Ionisation energy, minimum direct gap and electron affinity of sheets that contain iodine

Below are the ionisation energy, minimum direct gap and electron affinity of 8 sheets that contain iodine, all computed with HSE06@PBE using GPAW 26.7.0. The structures were relaxed beforehand with PBE+D3(BJ), a different method.

```
crystal                form  ionisation energy (eV)  minimum direct gap (eV)  electron affinity (eV)
InAgI4             3 layers                     6.3                     1.55                     4.9
BiSbI6         single layer                     6.6                     3.08                     3.7
CdI2     parallel, I over I                     6.8                     3.45                     3.6
PbI2           single layer                     6.8                     3.59                     3.5
LiIO4              4 layers                     9.8                     3.75                     6.0
YBiI6          single layer                     7.1                     3.97                     3.1
YIO                2 layers                     6.8                     4.86                     2.2
LaIO           single layer                     7.2                     5.36                     1.8
```

Where the electron affinity is larger, the minimum direct gap is usually smaller. LiIO4 and BiSbI6 are an exception. With 6.0 eV against 3.7 eV, LiIO4 has the larger electron affinity, yet its minimum direct gap of 3.75 eV is larger than the 3.08 eV of BiSbI6.